**Crystals of space group P-4m2: c-axis phonon-limited resistivity at 300 K and mean nearest-neighbour distance**

The c-axis phonon-limited resistivity at 300 K and mean nearest-neighbour distance of 7 crystals of space group P-4m2 were calculated with PBEsol in the unnamed code, and the results are collected in the following table.

```
crystal        c-axis phonon-limited resistivity at 300 K (μΩ cm)  mean nearest-neighbour distance (Å)
Zr2PdSb3                                                    185.0                               2.8885
Zr2CuSb3                                                    127.0                               2.8568
Ti2Al2Cu2PtIr                                                87.4                               2.6172
Ti2Al2Cu2PtRh                                                77.0                               2.6146
TiW7                                                         35.9                               2.5822
Al2WMo5                                                      22.1                               2.5331
Al2RuMo5                                                     19.4                               2.5106
```

Here the c-axis phonon-limited resistivity at 300 K follows the mean nearest-neighbour distance strictly: ordered by one, the crystals are also ordered by the other.